Young's modulus, transverse speed of sound and Poisson's ratio of crystals that contain tungsten

This table lists 11 crystals that contain tungsten. For each one it gives the Young's modulus, transverse speed of sound and Poisson's ratio. All values were calculated with PET-MAD-S 1.6 in UPET.

| crystal | structure | Young's modulus (GPa) | transverse speed of sound (km/s) | Poisson's ratio |
|---|---|---|---|---|
| TaW | Imma | 186.95 | 1.979 | 0.330 |
| ZrWSe4 | Pc | 85.84 | 2.087 | 0.342 |
| PtWMo2 | Amm2 | 240.74 | 2.431 | 0.338 |
| AgW3 | P2/m | 266.24 | 2.458 | 0.305 |
| NbWPC | Pmma | 214.56 | 2.832 | 0.338 |
| AlCuW2O8 | C2/c | 167.85 | 2.846 | 0.330 |
| TiAl2W | P4/mmm | 178.09 | 3.001 | 0.298 |
| ZrTi2WSi8 | Amm2 | 211.86 | 3.877 | 0.248 |
| W2MoC3 | R32 | 514.16 | 3.995 | 0.221 |
| TiWC2 | Pmm2 | 424.19 | 4.120 | 0.240 |
| VW2Si4Ge2 | Fmmm | 364.16 | 4.128 | 0.169 |

The Poisson's ratio and the Young's modulus mostly pull in opposite directions. The crystals with the higher Poisson's ratio tend to have the lower Young's modulus. But look at PtWMo2 and TiAl2W. PtWMo2 has the higher Poisson's ratio, 0.338 against 0.298. Yet its Young's modulus is higher: 240.74 GPa against 178.09 GPa. Same thing with AgW3 and ZrTi2WSi8. Look at Poisson's ratio first. AgW3 is at 0.305 and ZrTi2WSi8 is at 0.248, so AgW3 has the higher Poisson's ratio. Now Young's modulus. AgW3 is at 266.24 GPa and ZrTi2WSi8 is at 211.86 GPa. So the Young's modulus of AgW3 is higher.